Below are the Fermi velocity and density of states near the Fermi level of 8 crystals of space group Cmmm. They come from PBE+rVV10L calculations in VASP 6.6.1. Structural relaxation was done separately, with PBE. Unlike the other columns, the mean atomic mass needs no calculation. The formula gives it.

| crystal | mean Fermi velocity (×10⁵ m/s) | DOS within 0.2 eV of the Fermi level (states/eV per atom) | mean atomic mass (u) |
|---|---|---|---|
| TiW | 3.967 | 1.406 | 116 |
| TaMn | 4.078 | 1.006 | 118 |
| TiMo | 4.358 | 1.225 | 72 |
| TaNb | 5.206 | 1.429 | 137 |
| TaW | 6.227 | 0.767 | 182 |
| TaMo | 6.438 | 0.728 | 138 |
| TaRe | 6.466 | 0.534 | 184 |
| WMo | 7.576 | 0.542 | 140 |

The Fermi velocity ranges from 3.967 ×10⁵ m/s for TiW to 7.576 ×10⁵ m/s for WMo. A trend links the two properties. When the mean atomic mass is higher, the Fermi velocity is usually higher as well. An exception is TiW. Its mean atomic mass of 116 u is higher than the 72 u of TiMo. Its Fermi velocity of 3.967 ×10⁵ m/s is lower than the 4.358 ×10⁵ m/s of TiMo.